Mean nearest-neighbour distance and band gap across crystals of space group R3m

The table below collects the mean nearest-neighbour distance and band gap for 12 crystals of space group R3m, computed with WC in GPAW 26.7.0.

| crystal | mean nearest-neighbour distance (Å) | band gap (eV) |
|---|---|---|
| Si3Pb | 2.427 | 0.00 |
| Si3Ge | 2.365 | 0.43 |
| GaInSb2 | 2.690 | 0.00 |
| PtGeTeS | 2.621 | 0.00 |
| Zn3CdSe3S | 2.406 | 1.07 |
| ZnCdO2 | 2.011 | 0.00 |
| B2SbAs | 2.114 | 0.62 |
| RbBrO3 | 1.963 | 3.60 |
| AgGaS2 | 2.422 | 0.58 |
| GaInP2 | 2.415 | 0.63 |
| ScBN2 | 1.697 | 2.47 |
| SrPH | 1.861 | 0.63 |

Most of the time, the crystal with the larger band gap is the one with the smaller mean nearest-neighbour distance. One exception is GaInP2 against ZnCdO2: GaInP2 has the larger band gap (0.63 eV against 0.00 eV), yet its mean nearest-neighbour distance is larger, 2.415 Å against 2.011 Å.